### Crystals of space group Pmn2_1 that contain germanium: density, band gap, formation energy and lattice parameter a

The table lists the density, band gap, formation energy and lattice parameter a of 6 crystals of space group Pmn2_1 that contain germanium, calculated with PBE in CP2K.

```
crystal    density (g/cm³)  band gap (eV)  formation energy (eV/atom)   a (Å)
NiRuGe2               8.63            0.0                     -0.2560  3.2151
TiGeO4                4.96            1.5                     -2.2530  2.9430
SiGe2                 4.22            0.5                      0.0361  4.0088
ZrGeO4                5.49            1.6                     -2.3845  3.1317
V2CoRuGe2             8.11            0.0                     -0.1952  3.8266
HfGeO4                7.80            1.7                     -2.5028  3.1021
```

In most pairs of crystals, the one with the higher formation energy has the smaller band gap. SiGe2 and NiRuGe2 go against this tendency: SiGe2 has the higher formation energy (0.0361 eV/atom against -0.2560 eV/atom), yet its band gap is larger (0.5 eV against 0.0 eV). TiGeO4 1.5 eV, ZrGeO4 1.6 eV, HfGeO4 1.7 eV: each step moves one element down its group, and each step raises the band gap.